# Calculated Young's modulus and phonon-limited electron mobility at 300 K of crystals that contain indium

Below are 11 crystals that contain indium. Their Young's modulus and phonon-limited electron mobility at 300 K were calculated with PBEsol. The program was Quantum ESPRESSO. The mobility also draws on other calculations: HSE06 bands from VASP, and GGA electron–phonon couplings from Quantum ESPRESSO.

| crystal | Young's modulus (GPa) | electron mobility at 300 K (cm²/(V s)) |
|---|---|---|
| Sc2InN3 (Immm) | 311.17 | 340 |
| Sc2InN3 (P-3m1) | 310.49 | 194 |
| InB2PN2 (I-4m2) | 293.07 | 260 |
| AlInO3 (R3m) | 231.06 | 315 |
| Ga2InN3 (P3m1) | 204.62 | 1951 |
| InAlN2 (R3m) | 194.57 | 1195 |
| AlIn2N3 (I-4m2) | 178.56 | 1435 |
| InHO2 (Pmn2_1) | 172.43 | 198 |
| AlIn3N4 (P-43m) | 169.51 | 1641 |
| YInN2 (P3m1) | 94.94 | 703 |
| NaInSe2 (R-3m) | 63.40 | 80 |

For these crystals, knowing the phonon-limited electron mobility at 300 K does not help to guess the Young's modulus. Averaged over the 8 crystals that contain nitrogen, the phonon-limited electron mobility at 300 K is 965 cm²/(V s). Averaged over the others, it is 198 cm²/(V s). The phonon-limited electron mobility at 300 K ranges from 80 cm²/(V s) for NaInSe2 to 1951 cm²/(V s) for Ga2InN3.